**Crystals of three elements: densities of states near the Fermi level**

I calculated the densities of states near the Fermi level of 11 crystals of three elements with r2SCAN in VASP 6.6.1, and the table below lists the results. The geometries come from an earlier relaxation with rev-vdW-DF2. The column with mean atomic mass is taken from the formula, not from any calculation.

```
crystal,structure,DOS within 0.2 eV of the Fermi level (states/eV per atom),mean atomic mass (u)
ZnSnN2,P-6m2,0.19,53.0
TiReTe4,P-6m2,0.48,124.1
CuSnO2,Pm,0.26,53.6
CuAgSn2,P4mm,0.41,102.2
FeSbTe4,P2/m,0.48,114.7
BeSiN2,P-6m2,0.07,16.3
B2AsN,C2/m,0.11,27.6
Si2GeC2,R3m,0.21,30.6
CdSnSe2,P4mm,0.14,97.3
HgSnS2,P-6m2,0.17,95.9
GeSn5C4,R3m,0.18,71.4
```

As a rule, a higher density of states near the Fermi level goes with a higher mean atomic mass in this table. An exception I find is Si2GeC2, whose density of states near the Fermi level (0.21 states/eV per atom) is higher than that of CdSnSe2 (0.14 states/eV per atom) while its mean atomic mass (30.6 u) is lower than that of CdSnSe2 (97.3 u). The 3 crystals that contain nitrogen have a mean density of states near the Fermi level of 0.12 states/eV per atom, the others one of 0.29 states/eV per atom.